Effective hole mass, volume per atom and density in crystals that contain sulfur, calculated values

r2SCAN calculations in VASP supply the effective hole mass, volume per atom and density for the 10 crystals that contain sulfur of this table. Mean atomic masses come from the chemical formulas, not from the calculations.

```
crystal	structure	hole mass (mₑ)	volume per atom (Å³)	density (g/cm³)	mean atomic mass (u)
Zn3CdHgS5	R3m	0.4	21.9	5.1	67
Al3CuAs2S2	P-4m2	0.6	20.5	3.6	45
Zn3CdHg2Se3S3	Cm	0.2	24.2	6.0	87
Mg2GaAgSe2S2	Pmn2_1	1.0	23.8	3.9	56
MgZnCdS3	P3m1	0.5	22.5	3.7	50
PtSnS4	P-4m2	1.0	22.1	5.5	74
HfSn3Se4S4	R-3m	0.4	25.3	5.3	82
Sr4Se3S	Pm-3m	0.5	30.1	4.3	77
AgHgSI	Pmma	1.3	29.9	6.5	117
Zn2Ag4Si2S5O3	P1	1.3	17.8	4.8	52
```

The volume per atom and the effective hole mass vary here without a clear connection. The volume per atom hardly separates MgZnCdS3 from PtSnS4 (22.5 Å³ against 22.1 Å³), while the effective hole mass does (0.5 mₑ against 1.0 mₑ).